**Numerical experiment: elastic constant C13, elastic constant C33 and elastic constant C12 of crystals that contain rhodium**

The following table gives the elastic constant C13, elastic constant C33 and elastic constant C12 of 7 crystals that contain rhodium. The values are results of r2SCAN calculations carried out in VASP.

```
crystal     structure  C13 (GPa)  C33 (GPa)  C12 (GPa)
Rh3Pb2Te2        R-3m       50.9      108.2      62.85
Rh3Ge2Se2        R-3m       76.0      220.1      76.79
Rh3Si2Se2        R-3m       86.4      263.4      81.83
RhPb           P6/mmm       74.0      223.1      97.40
Al4Co2RhRu     I4/mmm      124.5      381.8     105.76
NbRh           P4/mmm      179.1      398.1     134.65
TaRh           P4/mmm      190.2      418.8     159.73
```

Of the crystals in the table, TaRh has the highest elastic constant C33, at 418.8 GPa, and Rh3Pb2Te2 the lowest, at 108.2 GPa. The elastic constant C33 and the elastic constant C13 broadly go together: crystals whose elastic constant C33 is higher mostly have a higher elastic constant C13. A departure from this is found for RhPb and Rh3Ge2Se2. Although the elastic constant C33 of RhPb is higher (223.1 GPa versus 220.1 GPa), its elastic constant C13 is lower (74.0 GPa versus 76.0 GPa).